The following table gathers 8 crystals of space group C2, together with their maximum zone-centre phonon frequency without LO shift, Poisson's ratio and estimated Vickers hardness as calculated at the PET-OMAD-S level in UPET.

```
crystal       max. phonon at Γ, no LO shift (cm⁻¹)  Poisson's ratio  estimated Vickers hardness (GPa)
Si3GeSnC3                                   790.12             0.23                                15
Ge3Sn3N8                                    791.17             0.24                                 8
SiGe4Sn                                     356.89             0.25                                 5
Si11Ge                                      500.86             0.26                                 8
Al2In2SbAs2P                                405.59             0.29                                 4
In7As2P5                                    331.21             0.29                                 4
AlIn3Sb2As2                                 325.10             0.30                                 4
AlIn4As3P2                                  401.89             0.30                                 4
```

If you plot the estimated Vickers hardness against the Poisson's ratio, most points follow a falling trend, so a higher Poisson's ratio usually means a lower estimated Vickers hardness. Contrary to this tendency, Si11Ge has a higher Poisson's ratio than SiGe4Sn (0.26 against 0.25), while its estimated Vickers hardness is higher (8 GPa against 5 GPa). Grouping the crystals gives the following means for the Poisson's ratio: 0.29 for the 4 that contain indium, and 0.24 for the remainder.